**Computed Poisson's ratio, elastic constant C13 and minimum optical phonon frequency of crystals of space group P4/mmm**

This table collects Poisson's ratio, elastic constant C13 and minimum optical phonon frequency for 13 crystals of space group P4/mmm, each calculated with SevenNet-l3i5 in SevenNet.

```
crystal,Poisson's ratio,C13 (GPa),min. optical phonon at Γ (cm⁻¹)
TiNbRu2,0.4123,219.43,-65.9
HfVNi2,0.4330,191.65,95.1
FeCoNi6,0.3157,171.29,145.3
Ta2CuPt,0.4114,162.58,76.1
Hf2CuPt,0.4028,139.82,67.1
Zr3HfN4,0.2901,135.71,99.6
Co2NiSn,0.3321,126.68,117.4
RbLaHf2O6,0.2689,95.88,-80.5
RbLaSn2O6,0.2570,84.47,28.4
Na2TaNbO6,0.2754,72.02,-152.8
CsLaSb2O7,0.2747,41.65,42.9
BaCa4Si3,0.2847,26.37,49.8
NaInO,0.1385,-10.19,62.2
```

The highest elastic constant C13 in the table belongs to TiNbRu2, at 219.43 GPa, and the lowest to NaInO, at -10.19 GPa. Crystals with a higher elastic constant C13 mostly have a higher Poisson's ratio as well.

Compare RbLaHf2O6 with BaCa4Si3. RbLaHf2O6 has the higher elastic constant C13, 95.88 GPa against 26.37 GPa, and still its Poisson's ratio of 0.2689 is lower than the 0.2847 of BaCa4Si3. Averaged over the 5 crystals that contain oxygen, the elastic constant C13 is 56.77 GPa. The remaining crystals average 146.69 GPa.

A negative phonon frequency in this table marks an imaginary mode, and such a mode shows that the structure is not stable in this form.